## Formation energy, density and band gap of crystals that contain potassium

For 16 crystals that contain potassium we calculated the formation energy, density and band gap with PBEsol+D3, using SIESTA 5.4.2. The results are collected in the table below.

```
crystal	formation energy (eV/atom)	density (g/cm³)	band gap (eV)
KPbF3 (cubic perovskite)	-2.61	4.751	2.68
CsKAgSbCl6 (F-43m)	-1.63	3.611	1.07
K3ZnH5 (I4/mcm)	-0.37	2.141	3.52
KLaSn2O6 (I-42m)	-2.24	6.342	1.38
KIO4 (I4_1/a)	-0.71	3.833	1.88
KLiBi2O6 (R32)	-1.12	6.714	0.19
K2Zn6O7 (P4_2/mnm)	-1.56	5.038	0.84
KBiO3 (R-3c)	-1.16	6.532	0.17
KSbO3 (R-3)	-1.65	4.447	2.55
CsK3Na4Se4 (P-43m)	-1.10	2.770	1.88
KHS (P2_1/m)	-0.96	1.845	3.30
KBiO3 (R-3)	-1.24	5.684	1.15
KHgF3 (cubic perovskite)	-2.29	5.504	0.74
KMgF3 (cubic perovskite)	-3.62	3.161	7.11
K3CdH5 (I4/mcm)	-0.31	2.471	3.37
Cs2RbKS6 (Cm)	-1.20	3.388	1.27
```

Of the crystals listed, KLiBi2O6 has the highest density (6.714 g/cm³) and KHS has the lowest density (1.845 g/cm³). The table shows an inverse tendency between band gap and density. A larger band gap mostly comes with a lower density. When KPbF3 and Cs2RbKS6 are compared, the tendency is reversed: KPbF3 has the larger band gap, 2.68 eV against 1.27 eV, yet its density is higher, 4.751 g/cm³ against 3.388 g/cm³. Splitting the table by whether the crystals contain hydrogen gives a mean density of 2.152 g/cm³ for those 3 crystals and 4.752 g/cm³ for the rest. Be aware that PBEsol+D3 tends to give band gaps smaller than the measured values. These results do not establish that each crystal can be made. Some of them exist only as calculated structures.